Table of density of states near the Fermi level, maximum shift of a host atom and defect formation energy, point defects in crystals that contain niobium

All values below are calculated results, not measurements: density of states near the Fermi level, maximum shift of a host atom and defect formation energy of 11 point defects in crystals that contain niobium, obtained with r2SCAN using the unnamed plane-wave code.

```
crystal     crystal structure                                                      defect  DOS within 0.4 eV of the Fermi level (states/eV per atom)  max. shift of a host atom (Å)  defect formation energy (eV)
NbVN2                    Pmm2                          V-on-Nb antisite, cell of 32 atoms                                                       0.15                           0.05                        -0.043
NbAl10Mo                  R-3                         Mo-on-Nb antisite, cell of 48 atoms                                                       0.20                           0.03                         0.038
NbAl6W                 P4/mmm   Al vacancy (next to 8 Al, 2 Nb and 2 W), cell of 31 atoms                                                       0.21                           0.13                         1.149
TiNbB4                 P6/mmm                                 B vacancy, cell of 53 atoms                                                       0.22                           0.05                         1.379
TaNbVN3                   P-6                                 V vacancy, cell of 35 atoms                                                       0.24                           0.08                         4.439
Hf2Ta3NbC6                 Pm           Hf-on-Ta antisite (site 3 of 3), cell of 24 atoms                                                       0.25                           0.03                        -0.824
TaNbP2                     Cm                           Ta interstitial, cell of 37 atoms                                                       0.31                           1.60                         6.234
NbSiC2                 P6_3mc  Si-on-C antisite (next to 1 Nb and 3 Si), cell of 32 atoms                                                       0.35                           0.59                         1.835
Nb10Si6C                P-31m                           Nb interstitial, cell of 35 atoms                                                       0.46                           0.28                         5.203
Nb6BiSb                  Pm-3                         Nb-on-Bi antisite, cell of 32 atoms                                                       0.73                           0.04                         0.248
Nb15In                  Pm-3m                  Nb vacancy (site 2 of 4), cell of 31 atoms                                                       1.05                           0.13                         2.581
```

The highest defect formation energy in the table belongs to the Ta interstitial in TaNbP2 (6.234 eV), the lowest to the Hf-on-Ta antisite in Hf2Ta3NbC6 (-0.824 eV). There is a positive tendency between maximum shift of a host atom and defect formation energy. Where the maximum shift of a host atom is larger, the defect formation energy is mostly higher too. The Si-on-C antisite in NbSiC2 and the V vacancy in TaNbVN3 do not fit the tendency. The maximum shift of a host atom of the Si-on-C antisite in NbSiC2 is larger (0.59 Å against 0.08 Å), while its defect formation energy is lower (1.835 eV against 4.439 eV). All defects are neutral. Energies refer to atoms exchanged with the pure elements.